Here we give calculated change in volume per atom, maximum gap near the Fermi level and distance to the site's neighbours for 16 hydrogen-doped crystals. All values come from PBEsol runs in VASP 6.6.1.

<table>
<tr><th>crystal</th><th>crystal structure</th><th>defect</th><th>change in volume (%)</th><th>max. gap near the Fermi level (eV)</th><th>mean distance to neighbours (Å)</th></tr>
<tr><td>ZnO</td><td>zinc blende</td><td>H-doped, cell of 32 atoms</td><td>0.30</td><td>1.24</td><td>2.0058</td></tr>
<tr><td>VPbO3</td><td>P4mm</td><td>H-doped, cell of 30 atoms</td><td>-5.19</td><td>1.30</td><td>1.7915</td></tr>
<tr><td>SiC</td><td>wurtzite</td><td>H-doped, cell of 48 atoms</td><td>0.49</td><td>1.44</td><td>2.1086</td></tr>
<tr><td>Ba3ZrSn2O9</td><td>P4/mmm</td><td>H-doped, cell of 30 atoms</td><td>1.65</td><td>1.85</td><td>2.0890</td></tr>
<tr><td>SiBi12O20</td><td>I23</td><td>H-doped, cell of 33 atoms</td><td>-0.62</td><td>2.13</td><td>2.2294</td></tr>
<tr><td>GeO2</td><td>Pbcn</td><td>H-doped, cell of 24 atoms</td><td>2.39</td><td>2.15</td><td>1.9996</td></tr>
<tr><td>Ta2O5</td><td>Cmmm</td><td>H-doped, cell of 28 atoms</td><td>-0.54</td><td>2.31</td><td>1.9666</td></tr>
<tr><td>MgZnO2</td><td>Cm</td><td>H-doped, cell of 36 atoms</td><td>1.01</td><td>2.37</td><td>2.0873</td></tr>
<tr><td>Nb2O5</td><td>Pbam</td><td>H-doped, cell of 28 atoms</td><td>-0.25</td><td>2.45</td><td>2.0010</td></tr>
<tr><td>In2SiGeO7</td><td>Cm</td><td>H-doped, cell of 33 atoms</td><td>2.27</td><td>2.47</td><td>1.8961</td></tr>
<tr><td>Si3Bi2O9</td><td>P6_3/m</td><td>H-doped, cell of 28 atoms</td><td>0.80</td><td>2.74</td><td>1.6976</td></tr>
<tr><td>YTaO4</td><td>P2/c</td><td>H-doped, cell of 24 atoms</td><td>-0.33</td><td>3.66</td><td>1.8912</td></tr>
<tr><td>ZrO2</td><td>P4_2/nmc</td><td>H-doped, cell of 24 atoms</td><td>-0.74</td><td>3.69</td><td>2.0268</td></tr>
<tr><td>MgCO3</td><td>R-3c</td><td>H-doped, cell of 30 atoms</td><td>0.53</td><td>4.07</td><td>1.1118</td></tr>
<tr><td>SrSiO3</td><td>P-1</td><td>H-doped, cell of 30 atoms</td><td>1.81</td><td>4.53</td><td>1.5243</td></tr>
<tr><td>LiF</td><td>wurtzite</td><td>H-doped, cell of 36 atoms</td><td>0.01</td><td>5.79</td><td>1.8786</td></tr>
</table>

Here the change in volume per atom does not follow the distance to the site's neighbours in any obvious way. In this set, the change in volume per atom is largest for H-doped GeO2 (2.39 %) and smallest for H-doped VPbO3 (-5.19 %).